The table lists work function and density of states near the Fermi level for 11 films that contain titanium, calculated at the BEEF-vdW level with VASP 6.6.1. The calculations use structures previously relaxed with r2SCAN.

```
crystal             crystal structure    film  work function (eV)  DOS within 0.2 eV of the Fermi level (states/eV per atom)
Ti3In3Ir2(10-10)                P-62m  12.6 Å                4.30                                                      0.611
Ti2CoNi2Si4(11-20)               P3m1   5.8 Å                4.55                                                      0.653
Ti2N(110)                      rutile  13.9 Å                3.71                                                      0.750
Ti6NO(10-11)                    P-31c   8.0 Å                3.41                                                      1.042
TiMoC2(10-10)                    R-3m   3.5 Å                4.06                                                      0.639
Ti3Sn(10-10)                 P6_3/mmc  15.2 Å                4.41                                                      1.355
TiNb2Mo3(110)                  P4/mmm   9.0 Å                4.63                                                      1.075
TiTa4Mo5(110)                  P4/mmm   9.0 Å                4.78                                                      0.947
TiTaCN(11-20)                     R3m   4.6 Å                4.11                                                      0.507
Ti5AlSb2(101)                  I4/mcm   9.2 Å                4.03                                                      1.255
TiTa2Si2(100)                  P4/mbm  13.2 Å                4.49                                                      0.623
```

The work function appears unrelated to the density of states near the Fermi level within this set. Among these crystals, Ti3Sn(10-10) shows the highest density of states near the Fermi level and TiTaCN(11-20) the lowest, with 1.355 states/eV per atom and 0.507 states/eV per atom.